10 films that contain nickel listed. Their work function and density of states near the Fermi level were calculated with RPBE, run in VASP. Before these runs, all structures were relaxed with PBEsol.

| crystal | crystal structure | film | work function (eV) | DOS within 0.2 eV of the Fermi level (states/eV per atom) |
|---|---|---|---|---|
| CoNiPd2(110) | Pmm2 | 8.5 Å | 4.80 | 1.18 |
| Al2CoNi(110) | P4/mmm | 8.0 Å | 4.69 | 0.63 |
| NiPtSi2(110) | P4mm | 9.2 Å | 4.68 | 0.23 |
| NiPtGe(100) | Pmmn | 7.0 Å | 4.63 | 0.69 |
| NiCu(10-10) | R-3m | 5.7 Å | 4.54 | 1.04 |
| FeNi(110) | P4/mmm | 7.0 Å | 4.45 | 1.00 |
| FeCo2Ni2(100) | C2/m | 14.2 Å | 4.42 | 1.12 |
| NiPdGe2(100) | Pmn2_1 | 7.0 Å | 4.37 | 0.46 |
| ZnNi(110) | P4/mmm | 7.5 Å | 4.33 | 0.49 |
| TiNiSi2(100) | Pmn2_1 | 5.7 Å | 4.30 | 0.72 |

Work function shows no clear dependence on density of states near the Fermi level in these rows. CoNiPd2(110) has the largest work function in the table, 4.80 eV. TiNiSi2(100) has the smallest, 4.30 eV. Of these crystals, 3 contain cobalt. Their work functions average 4.64 eV, against 4.47 eV for the others.